We calculate the band gaps of 15 crystals of space group P3m1 with PBE0@PBE in GPAW and collect the values in the table below. All structures were relaxed with r2SCAN before these calculations. We obtain the mean atomic mass from the formula, not from the calculations.

```
crystal      mean atomic mass (u)  band gap (eV)
SiC7                        14.02          2.920
Si7GeC8                     22.83          3.546
Li4SeS3                     25.36          2.392
ZrSi2GeO8                   29.00          6.729
YAlO3                       32.78          5.203
MgZn2CdO4                   41.43          2.040
GeC                         42.32          3.550
Mg3Se2S                     43.82          4.341
Al4SbAs2P                   51.31          1.862
SnC                         65.36          2.173
Zn3HgS4                     65.62          2.586
CdPbS2                      95.93          2.547
InAlSb2                     96.33          1.578
Zn3Cd3Te5Se                104.20          1.670
Pb2SbBr                    154.02          1.151
```

ZrSi2GeO8 has the largest band gap in the table, 6.729 eV, and Pb2SbBr the smallest, 1.151 eV. In most pairs of crystals, the one with the higher mean atomic mass has the smaller band gap. Mg3Se2S and Li4SeS3 go against this tendency: Mg3Se2S has the higher mean atomic mass (43.82 u against 25.36 u), yet its band gap is larger (4.341 eV against 2.392 eV). YAlO3 and SiC7 also break the tendency: YAlO3 has the higher mean atomic mass (32.78 u against 14.02 u), yet its band gap is larger than that of SiC7 (5.203 eV against 2.920 eV).

Calculations of this kind do not show whether all of these crystals can be made, and some of them exist only on paper.